I calculated the volume per atom and density of 10 crystals of the CsCl type with rVV10, using VASP, and collect the results in the table below. I obtained the mean atomic mass from the chemical formula alone, not from the calculations.

| crystal | mean atomic mass (u) | volume per atom (Å³) | density (g/cm³) |
|---|---|---|---|
| MgSc | 34.6 | 22.915 | 2.510 |
| AlCo | 43.0 | 11.689 | 6.103 |
| ScCu | 54.3 | 17.391 | 5.180 |
| MgAg | 66.1 | 18.608 | 5.897 |
| NbV | 71.9 | 16.114 | 7.412 |
| YZn | 77.1 | 23.027 | 5.563 |
| ScPt | 120.0 | 18.369 | 10.850 |
| YIr | 140.6 | 20.683 | 11.285 |
| LuIr | 183.6 | 19.420 | 15.699 |
| HfIr | 185.4 | 18.163 | 16.946 |

I see no systematic connection between the volume per atom and the density in these data. The density equals the mean atomic mass divided by the volume per atom. With the mass in u and the volume in Å³, multiplying this ratio by 1.6605 gives the density in g/cm³.